Calculated densities of states near the Fermi level of crystals of two elements

The densities of states near the Fermi level listed here for 16 crystals of two elements are calculated values (PBE+D3, CP2K). Geometries come from an earlier relaxation with PBEsol. The mean atomic mass is given by the formula rather than calculated.

| crystal | DOS within 0.2 eV of the Fermi level (states/eV per atom) | mean atomic mass (u) |
|---|---|---|
| Al2Cu (Cmcm) | 0.347 | 39 |
| AlCu (C2/m) | 0.214 | 45 |
| Al3Ag (Cu3Au type) | 0.336 | 47 |
| AlCu3 (P2_1/m) | 0.262 | 54 |
| BaSi2 (P6/mmm) | 0.521 | 64 |
| Ge7C (Cm) | 0.072 | 65 |
| LiAg2 (P2/m) | 0.273 | 74 |
| Ge3Sn (R3m) | 0.060 | 84 |
| MgSb2 (P2_1/m) | 0.329 | 89 |
| InAg4 (P-6m2) | 0.245 | 109 |
| CdAg (WC type) | 0.306 | 110 |
| MgAu (CsCl type) | 0.270 | 111 |
| BaSb2 (C2/m) | 0.429 | 127 |
| MgPb2 (P-6m2) | 0.467 | 146 |
| CdAu (WC type) | 0.324 | 155 |
| AgAu4 (C2/m) | 0.277 | 179 |

No consistent trend links mean atomic mass and density of states near the Fermi level in these data.